We calculated the net spin moments per atom of 8 crystals that contain oxygen with r2SCAN, using the unnamed code, and collected the results in the table below. Structural relaxation had been performed beforehand with PBEsol. Unlike the other columns, the mean atomic mass was derived from the formula rather than calculated.

<table>
<tr><th>crystal</th><th>net moment per atom (μB)</th><th>mean atomic mass (u)</th></tr>
<tr><td>LaGdCuO4 (Cmcm)</td><td>1.000</td><td>60.5</td></tr>
<tr><td>AlFeBi2O6 (Fm-3m)</td><td>0.500</td><td>59.7</td></tr>
<tr><td>KCrSbO3 (Imm2)</td><td>0.559</td><td>43.5</td></tr>
<tr><td>NbV2WO8 (Imm2)</td><td>0.413</td><td>42.2</td></tr>
<tr><td>Sr2MnGeO6 (P-3m1)</td><td>0.300</td><td>39.9</td></tr>
<tr><td>KYCoO3 (Imm2)</td><td>0.167</td><td>39.2</td></tr>
<tr><td>Ba2MoSnP4O16 (C2/m)</td><td>0.083</td><td>36.2</td></tr>
<tr><td>TiFeCoO5 (Amm2)</td><td>0.000</td><td>30.3</td></tr>
</table>

The largest net spin moment per atom in the table was found for LaGdCuO4, at 1.000 μB, and the smallest for TiFeCoO5, at 0.000 μB. The net spin moment per atom tended to rise with the mean atomic mass. Against this tendency, the mean atomic mass of AlFeBi2O6 (59.7 u) exceeded that of KCrSbO3 (43.5 u), while the net spin moment per atom of AlFeBi2O6, at 0.500 μB, was smaller than that of KCrSbO3, at 0.559 μB. The crystals LaGdCuO4 and AlFeBi2O6 had nearly the same mean atomic mass (60.5 u and 59.7 u) but clearly different values of net spin moment per atom (1.000 μB and 0.500 μB).